Using VASP at the PBEsol level, we calculated the Drude plasma energy and density of states near the Fermi level of 8 crystals that contain cobalt. The results are tabulated below.

| crystal | Drude plasma energy (eV) | DOS within 0.2 eV of the Fermi level (states/eV per atom) |
|---|---|---|
| FeCo3 (P4/mmm) | 6.5 | 1.08 |
| CoNi2Cu (I-4m2) | 5.8 | 1.08 |
| FeCoPt (Imm2) | 5.7 | 1.12 |
| AlCo (NiAs type) | 5.4 | 0.82 |
| AlCoNi (half-Heusler) | 5.4 | 1.67 |
| Al3CoNiIr (P3m1) | 4.8 | 0.65 |
| ZnCo2Ge (Heusler) | 4.3 | 0.66 |
| Al3Co2Ru (P4/mmm) | 4.3 | 0.43 |

At 1.67 states/eV per atom, the density of states near the Fermi level of AlCoNi is the highest in the set. At the other end, Al3Co2Ru has a density of states near the Fermi level of 0.43 states/eV per atom. There is a broad tendency for a higher density of states near the Fermi level to go with a higher Drude plasma energy. The tendency does not hold for AlCoNi and FeCo3. The density of states near the Fermi level is 1.67 states/eV per atom for AlCoNi and 1.08 states/eV per atom for FeCo3, while the Drude plasma energy is 5.4 eV and 6.5 eV respectively, so the Drude plasma energy of AlCoNi is lower.